# Crystals that contain oxygen: effective electron mass, mean nearest-neighbour distance and minimum direct gap

Below are effective electron mass, mean nearest-neighbour distance and minimum direct gap for 9 crystals that contain oxygen. They come from calculations with vdW-DF3-opt2, carried out in Quantum ESPRESSO 7.5.

```
crystal    structure  electron mass (mₑ)  mean nearest-neighbour distance (Å)  minimum direct gap (eV)
PH13C16O2        P-1               1.830                               1.1994                     1.16
MgMoO4        I4_1/a               1.392                               1.8645                     2.31
ZnMoO4        I4_1/a               0.971                               1.8394                     1.75
H4CN2O      P2_12_12               0.924                               1.0912                     5.25
ZnSn3O4         Amm2               0.390                               2.1082                     1.99
SiPb2O4       I4/mmm               0.329                               2.0413                     2.14
Ge2As2O       Cmc2_1               0.265                               2.0936                     0.71
Ga2O3           R-3c               0.216                               1.9348                     2.77
In2O3           R-3c               0.139                               2.1418                     1.04
```

The mean nearest-neighbour distance is largest for In2O3, with 2.1418 Å, and smallest for H4CN2O, with 1.0912 Å. Broadly, a larger effective electron mass comes with a smaller mean nearest-neighbour distance in this table, although the pattern is not strict. For ZnSn3O4 and Ga2O3 the order is different: ZnSn3O4 has the larger effective electron mass (0.390 mₑ versus 0.216 mₑ), while its mean nearest-neighbour distance (2.1082 Å) is larger than that of Ga2O3 (1.9348 Å).